We worked through 6 point defects in crystals that contain indium in VASP, computing the maximum gap near the Fermi level, distance to the site's neighbours and change in volume per atom of each with r2SCAN+rVV10, and the results went into the table below.

| crystal | crystal structure | defect | max. gap near the Fermi level (eV) | mean distance to neighbours (Å) | change in volume (%) |
|---|---|---|---|---|---|
| YSc2InN4 | R3m | 25% Mg, −2.4% biaxial strain in the (0001) plane | 0.889 | 2.2680 | −0.1 |
| AlInSbP | R3m | 14.3% Be | 0.559 | 2.3783 | −2.1 |
| InSe | R3m | Ni-doped, cell of 28 atoms | 0.724 | 2.5704 | −4.8 |
| In2SeS | P-6m2 | 25% Hg | 0.293 | 2.6418 | −1.1 |
| InBr | Cmcm | Cl-doped, cell of 24 atoms | 1.041 | 3.1100 | −0.7 |
| In3AgP2Te2 | P-4m2 | 25% Ge | 0.420 | 2.5923 | 1.1 |

Put side by side, change in volume per atom and distance to the site's neighbours showed no clear relation for these crystals. Of all the crystals, Cl-doped InBr had the largest distance to the site's neighbours, 3.1100 Å, and YSc2InN4 with 25% Mg had the smallest distance to the site's neighbours, 2.2680 Å.